### Densities of states near the Fermi level for a set of crystals that contain niobium

We computed the densities of states near the Fermi level of 13 crystals that contain niobium with LDA in GPAW. The values are listed below. All structures were taken from an earlier relaxation with r2SCAN+D3(BJ). The mean atomic mass is given for reference. It depends only on the formula and was not computed.

| crystal | structure | mean atomic mass (u) | DOS within 0.2 eV of the Fermi level (states/eV per atom) |
|---|---|---|---|
| NbAlAs2Br2 | P2/m | 71.59 | 0.519 |
| NbSn2SeS5 | P3m1 | 63.29 | 0.290 |
| NbPtSe4 | P2/m | 100.64 | 0.568 |
| NbPtSe2S2 | P-6m2 | 85.01 | 0.665 |
| NbGaTe2Se2 | P-6m2 | 95.96 | 1.137 |
| NbSnS4 | P3m1 | 56.64 | 0.390 |
| Nb2WS6 | P-6m2 | 62.45 | 0.588 |
| NbWS4 | P-6m2 | 67.50 | 0.449 |
| NbS2 | P6_3/mmc | 52.34 | 0.921 |
| NbS2 | R-3m | 52.34 | 0.628 |
| NbWTe4 | Cm | 131.19 | 0.540 |
| NbWTe2Se2 | P3m1 | 114.98 | 0.566 |
| NbMoSe4 | Cm | 84.12 | 0.595 |

Knowing the density of states near the Fermi level of a crystal in this set tells one little about its mean atomic mass. The highest density of states near the Fermi level in the table belongs to NbGaTe2Se2, with 1.137 states/eV per atom, and the lowest density of states near the Fermi level to NbSn2SeS5, with 0.290 states/eV per atom.